Below are the band gaps of 10 crystals that contain germanium. They were calculated with VASP, using r2SCAN-L. All structures used here had been relaxed beforehand with r2SCAN+rVV10. The column for mean atomic mass was derived from the chemical formula, not calculated.

```
crystal     structure  mean atomic mass (u)  band gap (eV)
ZnGe2H6        P2_1/c                  24.1          2.672
GeS              Pnma                  52.3          1.300
Mg2ZnGe3O6         Pm                  35.7          1.296
Ge4SeS3            Pm                  58.2          1.288
Ge2SeS         Pmc2_1                  64.1          1.236
Ge4Se3S            Pm                  69.9          1.133
GeSe             Pnma                  75.8          1.030
GePb3Se4         C2/m                 126.3          0.204
Ge2Sb2Te5       P-3m1                 114.1          0.000
ZnGe4PbN2       P-6m2                  73.9          0.000
```

Crystals with a higher mean atomic mass mostly had a smaller band gap. GePb3Se4 was an exception when compared with ZnGe4PbN2. Its mean atomic mass was higher, 126.3 u against 73.9 u, and yet its band gap was larger, 0.204 eV against 0.000 eV.